### Minimum direct gap and electron affinity of sheets that contain selenium: calculated values

The following table covers 10 sheets that contain selenium. The minimum direct gap and electron affinity given there were calculated in VASP with r2SCAN. The crystal structures had been relaxed beforehand with r2SCAN+D3(BJ).

```
crystal                         form  minimum direct gap (eV)  electron affinity (eV)
GeAsSe                      3 layers                    2.128                    3.83
MoSe2                       2 layers                    1.541                    3.98
HfTiSe2S2               single layer                    0.245                    5.59
PtSe2                       3 layers                    0.943                    4.73
GaSe                        2 layers                    2.240                    3.62
AlSe                    single layer                    3.037                    3.37
Sb4Te5Se                single layer                    0.992                    4.25
Bi2TeSe2     turned 180°, Se over Se                    1.473                    4.69
Ga4TeSe3                    2 layers                    1.734                    3.70
GaIn5Te3Se3             single layer                    1.970                    3.94
```

The minimum direct gap and the electron affinity tend to move in opposite directions: crystals with a larger minimum direct gap mostly show a smaller electron affinity. For GeAsSe and Ga4TeSe3 the tendency is reversed. The minimum direct gap is 2.128 eV for GeAsSe and 1.734 eV for Ga4TeSe3, while the electron affinity is 3.83 eV and 3.70 eV, so that the electron affinity of GeAsSe is larger despite its larger minimum direct gap. The largest electron affinity belongs to HfTiSe2S2 (5.59 eV), and the smallest electron affinity to AlSe (3.37 eV).